### Crystals of space group P1: band gap and mean nearest-neighbour distance

This table reports calculated band gap and mean nearest-neighbour distance for 13 crystals of space group P1. The calculations were made with PBEsol in VASP. The column of mean atomic masses is derived from the formulas alone.

| crystal | mean atomic mass (u) | band gap (eV) | mean nearest-neighbour distance (Å) |
|---|---|---|---|
| Si2AsP3O14 | 22 | 3.8 | 1.581 |
| K2Li8NbSbO10 | 23 | 3.6 | 1.990 |
| Mg2AsP7 | 34 | 0.3 | 2.279 |
| ZrHfV2S8 | 52 | 0.0 | 2.393 |
| Ga5InAs2P4 | 61 | 0.9 | 2.383 |
| La3Y3TaNbS14 | 64 | 1.0 | 2.532 |
| Cd2SiGeAs2P2 | 67 | 0.7 | 2.366 |
| Ge6TeSe2S3 | 68 | 0.2 | 2.557 |
| Rb2ZnCdH4I6O2 | 72 | 2.7 | 2.045 |
| SiSn | 73 | 0.0 | 2.490 |
| La3Y3TaNbSe14 | 94 | 0.6 | 2.670 |
| Sr3CaIn2Pd4 | 96 | 0.0 | 2.889 |
| AuPtGe5Sn3 | 111 | 0.0 | 2.650 |

Taking the 3 crystals that contain oxygen as a group, I obtain a mean band gap of 3.4 eV, against 0.4 eV for all other entries. Where one crystal has a larger mean nearest-neighbour distance than another, its band gap is in most cases smaller. Compared with ZrHfV2S8, La3Y3TaNbSe14 has a larger mean nearest-neighbour distance, 2.670 Å against 2.393 Å. Its band gap, however, is larger: 0.6 eV for La3Y3TaNbSe14 and 0.0 eV for ZrHfV2S8. La3Y3TaNbS14 and Mg2AsP7 form another exception. In my results the mean nearest-neighbour distance of La3Y3TaNbS14 is 2.532 Å and that of Mg2AsP7 is 2.279 Å, making it the larger mean nearest-neighbour distance of the two. The band gap of La3Y3TaNbS14, however, is 1.0 eV, which is larger than the 0.3 eV found for Mg2AsP7. These calculations say nothing about whether every crystal listed can be made, and some exist only on paper.